For 10 lithium interstitials, the maximum gap near the Fermi level and defect formation energy were calculated with PBEsol using Quantum ESPRESSO 7.5, and the results are collected in the table.

| crystal | crystal structure | defect | max. gap near the Fermi level (eV) | defect formation energy (eV) |
|---|---|---|---|---|
| Sn2SeS3 | Imm2 | Li interstitial, cell of 25 atoms | 0.3 | −1.875 |
| MnO | R-3m | Li interstitial, cell of 29 atoms | 0.6 | 1.563 |
| LiF | rock salt | Li interstitial, cell of 55 atoms | 8.9 | 5.077 |
| YAl2N3 | Cmc2_1 | Li interstitial, cell of 37 atoms | 2.1 | 1.890 |
| Li2TaNbO6 | R3 | Li interstitial, cell of 41 atoms | 3.1 | −0.560 |
| ZnSnO3 | R32 | Li interstitial, cell of 41 atoms | 1.1 | −0.767 |
| NaF | rock salt | Li interstitial, cell of 33 atoms | 6.1 | 2.013 |
| Al2Ga5InN8 | I-4m2 | Li interstitial, cell of 33 atoms | 1.7 | 1.705 |
| LaYNb2O8 | C2 | Li interstitial, cell of 25 atoms | 3.4 | 0.555 |
| Si | P6_3/mmc | Li interstitial, cell of 49 atoms | 0.3 | 0.142 |

Of the crystals in the table, the Li interstitial in LiF had the highest defect formation energy, at 5.077 eV, and the Li interstitial in Sn2SeS3 the lowest defect formation energy, at −1.875 eV. A larger maximum gap near the Fermi level tended to go with a higher defect formation energy in this set. Against this tendency, the Li interstitial in Li2TaNbO6 had a larger maximum gap near the Fermi level than the Li interstitial in MnO (3.1 eV against 0.6 eV) but a defect formation energy that was lower (−0.560 eV against 1.563 eV).